This table gives calculated values of the work function and density of states near the Fermi level for 10 films that contain carbon. All values come from RPBE calculations run in VASP. The structures used here come from an earlier relaxation with PBE, not with the method of the present calculations.

```
crystal,crystal structure,film,work function (eV),DOS within 0.2 eV of the Fermi level (states/eV per atom)
Zr2CN(110),P4/mmm,7.0 Å,2.72,0.3
ZrHfCN(11-20),R3m,9.8 Å,3.00,0.4
ScVC2(11-20),R-3m,9.2 Å,3.32,0.3
ZrTiCS(11-20),R3m,5.0 Å,3.43,0.5
TaNbWC3(010),Imm2,6.7 Å,3.58,0.5
TaNbC2(11-20),R-3m,9.5 Å,3.73,0.4
ZrC(001),rock salt,11.8 Å,3.91,0.2
MoSiC2(11-20),R3m,9.3 Å,4.43,0.5
SiGe2C(11-20),P3m1,5.4 Å,4.88,0.6
LiBC5(010),Amm2,3.8 Å,5.59,0.2
```

- The work function ranges from 2.72 eV for Zr2CN(110) to 5.59 eV for LiBC5(010).
- No clear connection between the work function and the density of states near the Fermi level can be seen in this table.
- On average, the work function is 3.27 eV for the 4 crystals that contain zirconium. For the remaining crystals it is 4.25 eV.